Listed below are the surface energy, minimum direct gap and ionisation energy of 11 films with (101) faces that contain oxygen. The values were calculated with the unnamed plane-wave code at the r2SCAN level.

```
crystal,crystal structure,film,surface energy (J/m²),minimum direct gap (eV),ionisation energy (eV)
SiO2(101),P4_12_12,8.2 Å,1.197,6.183,8.982
BeO(101),P4_2/mnm,4.6 Å,1.746,6.000,7.451
CO2(101),P4_12_12,9.9 Å,-0.107,5.518,9.821
HfO2(101),P4_2/nmc,11.9 Å,1.339,4.928,7.046
HfGeO4(101),I4_1/a,4.4 Å,1.277,4.244,7.314
TiO2(101),I4_1/amd,3.5 Å,0.555,3.805,8.153
YVO4(101),I4_1/a,13.7 Å,1.101,3.342,6.159
MgTaNbO6(101),P-42_1m,8.4 Å,1.344,3.278,8.098
Ba3Lu2O6(101),I4/mmm,8.4 Å,0.759,3.081,4.229
ZrSO(101),P4/nmm,9.3 Å,1.419,1.662,5.599
LaZnPO(101),P4/nmm,7.3 Å,0.872,1.444,3.004
```

The largest minimum direct gap is found for SiO2(101) (6.183 eV), the smallest for LaZnPO(101) (1.444 eV). Crystals with a higher ionisation energy tend to show a larger minimum direct gap as well. An exception is provided by MgTaNbO6(101) and HfO2(101): MgTaNbO6(101) has the higher ionisation energy (8.098 eV against 7.046 eV), yet its minimum direct gap is smaller (3.278 eV against 4.928 eV). A further exception was found for TiO2(101) and BeO(101). The higher ionisation energy was obtained for TiO2(101) (8.153 eV against 7.451 eV), yet its minimum direct gap (3.805 eV) is smaller than that of BeO(101) (6.000 eV).